### Results for crystals of space group R3: minimum direct gaps

Here we have 8 crystals of space group R3. Their minimum direct gaps were computed with PBEsol, using GPAW 26.7.0. The structures used here had already been relaxed with PBE. The mean atomic mass in the table is not a calculated result: it follows directly from the chemical formula.

| crystal | minimum direct gap (eV) | mean atomic mass (u) |
|---|---|---|
| KNaNb2O6 | 3.99 | 34.4 |
| LuAl3O6 | 4.86 | 35.2 |
| LaYAlGaO6 | 4.48 | 42.1 |
| ZrFe2PbO6 | 0.93 | 50.6 |
| TiAg2WO6 | 1.79 | 54.3 |
| YGa2InO6 | 2.32 | 43.9 |
| ZnCd5Se6 | 0.48 | 91.8 |
| LuAl2BiO6 | 2.96 | 53.4 |

As a rule, crystals with a larger minimum direct gap here have a lower mean atomic mass, though not every pair follows it. The tendency does not hold for LuAl3O6 and KNaNb2O6. The minimum direct gap is 4.86 eV for LuAl3O6 and 3.99 eV for KNaNb2O6, while the mean atomic mass is 35.2 u and 34.4 u respectively, so the mean atomic mass of LuAl3O6 is higher.

If we split the table, the 3 crystals that contain aluminium average 4.10 eV in minimum direct gap, the remaining ones 1.90 eV. For the minimum direct gap, the extremes are LuAl3O6 (4.86 eV) and ZnCd5Se6 (0.48 eV).